### Indium-doped crystals: density of states near the Fermi level and substitution energy

Here you find 18 indium-doped crystals with their density of states near the Fermi level and substitution energy, all calculated with PBE using Quantum ESPRESSO.

```
crystal     crystal structure                      defect  DOS within 0.4 eV of the Fermi level (states/eV per atom)  substitution energy (eV)
ZnCuSe2                   R3m  In-doped, cell of 28 atoms                                                       0.43                     −1.52
LiCuPd2               Heusler  In-doped, cell of 32 atoms                                                       0.36                     −0.65
La2Mg17              P6_3/mmc  In-doped, cell of 38 atoms                                                       0.45                     −0.52
Mg3ZnN                  Pm-3m  In-doped, cell of 35 atoms                                                       0.32                     −0.08
NaAgSn               P6_3/mmc  In-doped, cell of 36 atoms                                                       0.38                      0.03
AuSn2                    Pbca  In-doped, cell of 24 atoms                                                       0.40                      0.04
NaAu2             cubic Laves  In-doped, cell of 24 atoms                                                       0.28                      0.11
SiGe2Sn                  P3m1  In-doped, cell of 36 atoms                                                       0.13                      0.20
ZnAg2                  I4/mmm  In-doped, cell of 27 atoms                                                       0.28                      0.23
Ta                        bcc  In-doped, cell of 32 atoms                                                       1.21                      0.49
CaLi4CdGe2               R-3m  In-doped, cell of 32 atoms                                                       0.25                      0.54
Si4Ge3C                 P-43m  In-doped, cell of 32 atoms                                                       0.17                      0.72
Ti3SiC2              P6_3/mmc  In-doped, cell of 48 atoms                                                       0.31                      0.88
PdRuSi4                  R-3m  In-doped, cell of 24 atoms                                                       0.39                      0.99
Al4RuMo                  Cmmm  In-doped, cell of 36 atoms                                                       0.82                      1.35
W2MoN3                   P3m1  In-doped, cell of 48 atoms                                                       0.64                      2.52
TaN                  P6_3/mmc  In-doped, cell of 32 atoms                                                       0.24                      4.82
TiN                 rock salt  In-doped, cell of 32 atoms                                                       0.39                      5.98
```

The density of states near the Fermi level ranges from 0.13 states/eV per atom for In-doped SiGe2Sn up to 1.21 states/eV per atom for In-doped Ta. Substitution energy does not follow density of states near the Fermi level here in any way I can make out. The 3 crystals that contain germanium have a mean density of states near the Fermi level of 0.18 states/eV per atom. For the others the mean is 0.46 states/eV per atom.

The defect energies are for neutral defects, with atoms exchanged with the pure elements.